Computed maximum shift of a host atom and density of states near the Fermi level across point defects in crystals that contain magnesium

For 11 point defects in crystals that contain magnesium, the maximum shift of a host atom and density of states near the Fermi level were calculated in VASP at the PBE level and are listed below.

| crystal | crystal structure | defect | max. shift of a host atom (Å) | DOS within 0.4 eV of the Fermi level (states/eV per atom) |
|---|---|---|---|---|
| Li4Mg2SnPb | R-3m | Li-on-Sn antisite, cell of 32 atoms | 0.038 | 0.27 |
| LiMg3Ag4 | Im-3m | Ag vacancy, cell of 31 atoms | 0.073 | 0.31 |
| MgAl3B8 | P6/mmm | Al vacancy (site 2 of 2), cell of 47 atoms | 0.113 | 0.11 |
| MgAg2 | C2/m | Ag vacancy (site 2 of 3), cell of 35 atoms | 0.138 | 0.32 |
| MgAgSb | P4/nmm | Ag-on-Sb antisite, cell of 24 atoms | 0.140 | 0.32 |
| MgCu2 | cubic Laves | O interstitial, cell of 25 atoms | 0.206 | 0.33 |
| MgHg2N2 | P-3m1 | N vacancy, cell of 34 atoms | 0.235 | 0.43 |
| Mg5Au | R32 | Au-on-Mg antisite (next to 3 Au and 9 Mg), cell of 24 atoms | 0.288 | 0.35 |
| Mg14AlBi | P-6m2 | Al interstitial, cell of 33 atoms | 1.010 | 0.40 |
| Mg14SiBi | Amm2 | Mg vacancy (site 6 of 7), cell of 31 atoms | 2.563 | 0.45 |
| Mg3Cu3As4 | P-43m | Mg interstitial, cell of 41 atoms | 2.608 | 0.42 |

Of all entries, the Mg interstitial in Mg3Cu3As4 has the largest maximum shift of a host atom at 2.608 Å, while the Li-on-Sn antisite in Li4Mg2SnPb has the smallest at 0.038 Å. Maximum shift of a host atom and density of states near the Fermi level tend to rise together here, with some exceptions. Against the tendency, the Al interstitial in Mg14AlBi shows a larger maximum shift of a host atom than the N vacancy in MgHg2N2 (1.010 Å vs. 0.235 Å), while its density of states near the Fermi level is lower (0.40 states/eV per atom vs. 0.43 states/eV per atom).